Calculated with PET-OMat-S in UPET 0.3.1, the shear modulus, elastic constant C12 and elastic constant C11 of 14 crystals that contain yttrium are listed here.

\begin{tabular}{lrrrr}
\hline
crystal & structure & shear modulus (GPa) & C12 (GPa) & C11 (GPa) \\
\hline
Y2AlN3 & P-3m1 & 78 & 131.42 & 288.1 \\
Y3Sc2AlN6 & P3m1 & 107 & 115.81 & 319.3 \\
Y2AlAg5 & R-3m & 7 & 67.60 & 93.3 \\
Y3Mg4Sc & Im-3m & 22 & 36.02 & 53.0 \\
YTaBe2Si2 & P-3m1 & 113 & 56.93 & 305.2 \\
YNbFe4 & F-43m & 49 & 88.32 & 173.6 \\
Y2GaN3 & I4/mmm & 97 & 43.88 & 274.6 \\
TbYGa4 & P6/mmm & 50 & 46.36 & 163.6 \\
Y2MgAu2Sn & P3m1 & 22 & 77.35 & 101.5 \\
Na3CaYS4 & P-43m & 14 & 29.04 & 56.8 \\
GdYBi2 & R-3m & 26 & 30.05 & 83.5 \\
YZn & CsCl type & 33 & 38.56 & 88.4 \\
YAl7N8 & P4/mmm & 163 & 19.88 & 434.6 \\
YAlN2 & P-6m2 & 39 & 162.99 & 176.0 \\
\hline
\end{tabular}

At the ends of the elastic constant C11 range stand Y3Mg4Sc, with 53.0 GPa, and YAl7N8, with 434.6 GPa. Crystals with a higher shear modulus mostly have a higher elastic constant C11 as well. An exception is Y3Mg4Sc. Its shear modulus, 22 GPa, is higher than that of Y2AlAg5, 7 GPa, but its elastic constant C11, 53.0 GPa, is lower than the 93.3 GPa of Y2AlAg5.